# Computed lattice parameter a and density of states near the Fermi level for crystals of space group P3m1 that contain carbon

Listed below are the lattice parameter a and density of states near the Fermi level of 10 crystals of space group P3m1 that contain carbon, as calculated with rVV10 using the unnamed plane-wave code. The mean atomic mass depends only on the chemical formula and is therefore not a result of the calculations.

```
crystal	mean atomic mass (u)	a (Å)	DOS within 0.2 eV of the Fermi level (states/eV per atom)
GePb5C4	115.7	3.892	0.25
SiPb3C2	112.3	3.393	0.34
Nb3GeSnC3	63.3	3.389	0.49
HfSi2C3	45.1	2.944	0.30
AlBTeC	44.4	2.898	0.28
TiSi2SnC2	41.1	3.129	0.48
ZrSi4Ge2C3	38.5	3.093	0.30
TiSi3SnC3	35.9	3.122	0.35
ZrSi2C3	30.6	2.944	0.33
TiSi2C3	23.3	2.880	0.39
```

The lattice parameter a ranges from 2.880 Å for TiSi2C3 to 3.892 Å for GePb5C4. The mean atomic masses and lattice parameters a in the table are broadly correlated: crystals with a higher mean atomic mass mostly show a larger lattice parameter a. One deviation from the trend is found when AlBTeC is compared with TiSi3SnC3: with a higher mean atomic mass (44.4 u against 35.9 u), AlBTeC nevertheless has a lattice parameter a that is smaller (2.898 Å against 3.122 Å). An additional case in which the trend is not obeyed is given by HfSi2C3 and TiSi2SnC2. Of the two, the higher mean atomic mass is found for HfSi2C3, at 45.1 u versus 41.1 u, while the lattice parameter a of HfSi2C3 is smaller, at 2.944 Å versus 3.129 Å. When the crystals are divided according to whether they contain germanium, the mean lattice parameter a is 3.458 Å for the 3 that do and 3.044 Å for those that do not. Whether every one of these crystals can be synthesised cannot be determined from such calculations, and some are known only as hypothetical structures.